## Values of effective electron mass, volume per atom, density and band gap in crystals of three elements

Using VASP and revPBE+D3(BJ), we obtained the effective electron mass, volume per atom, density and band gap of 9 crystals of three elements, listed in the table that follows.

```
crystal,electron mass (mₑ),volume per atom (Å³),density (g/cm³),band gap (eV)
Al4AsP3 (P-43m),0.30,20.47,2.8,1.3
Al3Sb2As (Imm2),0.36,26.45,4.2,1.1
RbBiO2 (R-3m),0.34,18.73,7.2,0.9
AgHF2 (R-3m),0.59,14.88,4.1,1.8
CaZn5O6 (P3m1),0.22,12.96,4.9,0.9
Al4As3P (P-43m),0.30,21.73,3.5,1.3
SrCd2F6 (P-3m1),0.53,14.74,5.3,3.7
InAgO2 (R-3m),0.28,14.98,7.1,0.3
SrCa2F6 (P-3m1),0.54,14.90,3.5,7.2
```

Crystals with a larger effective electron mass mostly show a larger band gap too, although not every pair need follow this. One departure concerns Al3Sb2As and Al4AsP3. With 0.36 mₑ, Al3Sb2As has a larger effective electron mass than Al4AsP3 with 0.30 mₑ, but its band gap is smaller: 1.1 eV compared with 1.3 eV.

Splitting the table, we find a mean effective electron mass of 0.55 mₑ for the 3 crystals that contain fluorine and of 0.30 mₑ for all others. SrCd2F6 and SrCa2F6 have almost the same effective electron mass (0.53 mₑ and 0.54 mₑ) but a clearly different band gap: 3.7 eV against 7.2 eV.